### Elastic constant C12 and elastic constant C44 calculated for crystals of space group I4/mcm

Using SevenNet with SevenNet-l3i5, we computed the elastic constant C12 and elastic constant C44 of 8 crystals of space group I4/mcm. The results are listed in the table.

```
crystal  C12 (GPa)  C44 (GPa)
FePb2           63          5
RbO3             7          6
InRuSn4         43         10
Th2Ag           75         13
Al5Co           75         34
WAs2           142         47
MnSi2          134         60
W5SiB2         255        147
```

W5SiB2 came out with the highest elastic constant C44, 147 GPa, and FePb2 with the lowest elastic constant C44, 5 GPa. When the crystals were compared, those with a higher elastic constant C44 mostly also had a higher elastic constant C12. The trend was broken by RbO3 and FePb2: although the elastic constant C44 of RbO3 (6 GPa) was higher than that of FePb2 (5 GPa), its elastic constant C12 (7 GPa) was lower than that of FePb2 (63 GPa).